Calculated values only: maximum atomic spin moments of 15 crystals that contain chromium, obtained with VASP at the SCAN level. Unlike the other columns, the mean atomic mass needs no calculation, only the formula.

| crystal | structure | max. spin moment of an atom (μB) | mean atomic mass (u) |
|---|---|---|---|
| CrO | P4_2/mmc | 3.35 | 34.00 |
| HfCrCuSe4 | P2/m | 3.04 | 87.13 |
| ZrHfCrN3 | I4mm | 2.96 | 60.62 |
| Cr3GaP | Pm-3m | 2.88 | 51.34 |
| MgCr2O4 | spinel | 2.86 | 27.47 |
| CrN | rock salt | 2.81 | 33.00 |
| Cr4CN3 | Pm-3m | 2.78 | 32.75 |
| LiCrO2 | C2/m | 2.77 | 22.73 |
| TiVCrN3 | P3m1 | 2.70 | 32.14 |
| Sr2CrMoO6 | P4/mmm | 2.66 | 41.92 |
| NbCrCN | R3m | 2.46 | 42.73 |
| HfTiCrN3 | I4mm | 2.43 | 53.40 |
| LaCrGe3 | P6_3/mmc | 2.24 | 81.76 |
| BaCrO3 | cubic perovskite | 2.11 | 47.46 |
| Ti4CrN5 | R-3m | 0.00 | 31.35 |

Between Ti4CrN5 (0.00 μB) and CrO (3.35 μB) lies the whole spread of maximum atomic spin moment in this table. For these entries, maximum atomic spin moment and mean atomic mass appear unrelated. Mean maximum atomic spin moment: 1.71 μB for the 3 crystals that contain titanium, 2.74 μB for all others.